The table below lists the distance to the site's neighbours, substitution energy and change in volume per atom of 10 point defects in crystals that contain hafnium, calculated with MACE-MPA-0 in MACE 0.3.16.

| crystal | crystal structure | defect | mean distance to neighbours (Å) | substitution energy (eV) | change in volume (%) |
|---|---|---|---|---|---|
| BaSrHfTiO6 | I-4 | Ta-doped, cell of 40 atoms | 2.005 | 0.05 | 1.178 |
| Hf3TiN4 | C2/m | B-doped, cell of 48 atoms | 2.248 | 1.88 | 0.467 |
| HfTi3Si3Ge | Pm | Mo-doped, cell of 32 atoms | 2.679 | 0.98 | -0.422 |
| HfN | rock salt | Ti-doped, cell of 32 atoms | 2.247 | 0.07 | -0.883 |
| Zr4HfN5 | I4/m | Cl-doped, cell of 40 atoms | 2.527 | 4.03 | 2.378 |
| LaHf2AgO6 | Pmn2_1 | Cl-doped, cell of 40 atoms | 2.534 | 2.78 | 2.503 |
| Zr2HfCN2 | P-3m1 | Si-doped, cell of 24 atoms | 2.468 | 3.37 | 3.810 |
| HfSiO4 | I4_1/amd | Ta-doped, cell of 36 atoms | 2.147 | 2.62 | -0.521 |
| ZrHfSi2 | P2_1/m | In-doped, cell of 32 atoms | 2.813 | 2.18 | 1.911 |
| Cs2HfCl6 | Fm-3m | Te-doped, cell of 36 atoms | 2.767 | 2.87 | 4.707 |

In the table, Te-doped Cs2HfCl6 has the largest change in volume per atom and Ti-doped HfN the smallest, with values of 4.707 % and -0.883 % respectively. We can see a general tendency here: where the change in volume per atom is larger, the substitution energy is mostly higher as well. Ta-doped BaSrHfTiO6 is one case that doesn't fit. Its change in volume per atom of 1.178 % is larger than the -0.521 % of Ta-doped HfSiO4. Its substitution energy of 0.05 eV is lower than the 2.62 eV of Ta-doped HfSiO4. For the 3 crystals that contain silicon, the mean change in volume per atom is 0.323 %, and for all the others it is 2.023 %.